Computed gap between filled and empty levels, maximum atomic spin moment and defect formation energy of oxygen interstitials in crystals that contain oxygen

Using VASP 6.6.1 and PBEsol, we determined the gap between filled and empty levels, maximum atomic spin moment and defect formation energy of 9 oxygen interstitials in crystals that contain oxygen. The table summarizes these results.

| crystal | crystal structure | defect | gap between filled and empty levels (eV) | max. spin moment of an atom (μB) | defect formation energy (eV) |
|---|---|---|---|---|---|
| Ba3ZrTi2O9 | P-3m1 | O interstitial, cell of 31 atoms | 1.11 | 1.05 | 4.24 |
| NiO | R-3m | O interstitial, cell of 29 atoms | 0.49 | 1.22 | 1.53 |
| ZrTiMn2O6 | R3 | O interstitial, cell of 41 atoms | 0.00 | 4.35 | -0.35 |
| Ag5IO6 | R-3c | O interstitial, cell of 25 atoms | 0.00 | 0.53 | 1.30 |
| K2TaNbO6 | P4/mmm | O interstitial, cell of 31 atoms | 0.33 | 1.14 | 4.55 |
| Ni3TeO6 | R3 | O interstitial, cell of 41 atoms | 0.00 | 1.46 | 2.38 |
| Sc3Al3WO12 | R3 | O interstitial, cell of 39 atoms | 0.00 | 0.63 | 2.37 |
| BaNaZrNbO6 | F-43m | O interstitial, cell of 31 atoms | 0.67 | 1.12 | 2.88 |
| Cr2O3 | R-3c | O interstitial, cell of 41 atoms | 1.26 | 2.54 | 6.30 |

A larger gap between filled and empty levels was, as a rule, accompanied by a higher defect formation energy. One deviation concerned the O interstitial in NiO and the O interstitial in Ni3TeO6. Although the O interstitial in NiO had the larger gap between filled and empty levels, with 0.49 eV against 0.00 eV, its defect formation energy (1.53 eV) was lower than that of the O interstitial in Ni3TeO6 (2.38 eV). A second deviation was observed for the O interstitial in BaNaZrNbO6, whose gap between filled and empty levels of 0.67 eV exceeded the 0.33 eV of the O interstitial in K2TaNbO6, and whose defect formation energy of 2.88 eV was nonetheless lower than that of the O interstitial in K2TaNbO6 (4.55 eV). The defects considered carried no charge, and their energies were given relative to the pure elements with which atoms were exchanged.